In the table, calculated values of the volume per atom and density are given for 11 crystals that contain cobalt. The calculations were performed with the unnamed plane-wave code at the HSE06 level. The column for the mean atomic mass is given by the formula and does not depend on the calculations.

```
crystal,mean atomic mass (u),volume per atom (Å³),density (g/cm³)
CoNiPt2 (P4/mmm),126.95,13.7,15.36
CoPb2 (I4/mcm),157.78,20.3,12.89
HfVCo2 (P4/mmm),86.82,14.4,10.00
CoSn2 (I4/mcm),98.78,17.7,9.27
HfCo2Si2 (I4/mmm),70.51,13.0,9.03
In2Co (Fddd),96.19,17.9,8.92
Co3Si (P6_3/mmc),51.22,10.0,8.52
CoNiGe2 (Pmc2_1),65.72,12.9,8.45
CoTe2 (CdI2 type),104.71,22.7,7.66
Nb2CoSi2 (Immm),60.18,13.8,7.22
TiAlCo2 (P4/mmm),48.18,12.0,6.68
```

The largest volume per atom in the table is found for CoTe2 (22.7 Å³), and the smallest for Co3Si (10.0 Å³). A higher mean atomic mass is, in most cases, accompanied by a larger volume per atom. A departure from this tendency is seen for CoNiPt2 and In2Co. Although the mean atomic mass of CoNiPt2 (126.95 u) is higher than that of In2Co (96.19 u), its volume per atom is smaller, at 13.7 Å³ against 17.9 Å³. For the 3 entries that contain silicon, the volume per atom averages 12.3 Å³. The remaining entries average 16.4 Å³.